The table below lists the volume per atom and lattice parameter c of 6 crystals of space group P6/mmm that contain gallium, calculated with SCAN in VASP.

```
crystal   volume per atom (Å³)  c (Å)
TaGa2                     15.6  2.710
TiGa2                     15.3  2.909
SrGa2Ir3                  17.1  3.886
SrGa2Pt3                  17.8  3.931
SrGa2Au3                  20.0  3.947
SrGa2Ag3                  20.5  4.279
```

Of all entries, SrGa2Ag3 has the largest lattice parameter c and TaGa2 the smallest lattice parameter c, at 4.279 Å and 2.710 Å respectively. For most pairs of crystals in the table, the one with the larger volume per atom also has the larger lattice parameter c. One departure from the trend concerns TaGa2 and TiGa2. With 15.6 Å³ against 15.3 Å³, TaGa2 has the larger volume per atom, but its lattice parameter c (2.710 Å) is smaller than that of TiGa2 (2.909 Å).